### Formation energy and mean nearest-neighbour distance across a set of crystals that contain molybdenum

Below are the formation energy and mean nearest-neighbour distance of 11 crystals that contain molybdenum. All values come from calculations with PET-OMat-S in UPET.

```
crystal     structure  formation energy (eV/atom)  mean nearest-neighbour distance (Å)
Ag5RhMo2         Amm2                        0.54                               2.7027
RuMo        CsCl type                        0.34                               2.6940
TiNi9Mo2          R3m                       -0.16                               2.5117
Nb3AlPtMo3       Pmm2                       -0.26                               2.6011
W4Mo3N7         P-6m2                       -0.30                               2.1845
PtMo             Pmma                       -0.34                               2.7510
Mo5SiB2        I4/mcm                       -0.41                               2.3058
TaMoCN            P-6                       -0.42                               2.0774
Ti2Mo2CN         Imm2                       -0.63                               2.0518
TiCrMo2N4        P2/m                       -0.66                               2.0970
Hf3MoN2          Amm2                       -1.05                               2.1447
```

The highest formation energy in the table belongs to Ag5RhMo2 (0.54 eV/atom), the lowest to Hf3MoN2 (-1.05 eV/atom). Where the formation energy is higher, the mean nearest-neighbour distance is usually larger too. An exception is TiNi9Mo2 against PtMo: TiNi9Mo2 has the higher formation energy of the two (-0.16 eV/atom against -0.34 eV/atom), yet its mean nearest-neighbour distance of 2.5117 Å is smaller than that of PtMo (2.7510 Å). Also at odds with the tendency are TaMoCN and Hf3MoN2. With -0.42 eV/atom against -1.05 eV/atom, TaMoCN has the higher formation energy, while its mean nearest-neighbour distance is smaller (2.0774 Å compared with 2.1447 Å for Hf3MoN2). On average, the formation energy is -0.61 eV/atom for the 5 crystals that contain nitrogen and -0.05 eV/atom for the rest.